For 6 crystals that contain arsenic, the band gaps were calculated with G0W0@r2SCAN using VASP, and the results are collected in the following table. Before these calculations, all structures were relaxed with HSE06. No calculation is needed for the mean atomic mass, which is given by the formula.

| crystal | band gap (eV) | mean atomic mass (u) |
|---|---|---|
| Ga4SbAs3 (P6_3mc) | 0.98 | 78 |
| Ga4SbAs3 (Cmc2_1) | 1.01 | 78 |
| Cu3As (ReO3 type) | 1.10 | 66 |
| GaInAsP (Pmm2) | 1.14 | 73 |
| Ga2CdSiAs4 (I-42m) | 1.28 | 72 |
| MgAl4As4Se (R3m) | 2.24 | 51 |

A tendency can be seen for the mean atomic mass to be lower in crystals whose band gap is larger. GaInAsP and Cu3As run against this tendency: the band gap of GaInAsP is larger (1.14 eV against 1.10 eV), yet its mean atomic mass is higher (73 u against 66 u).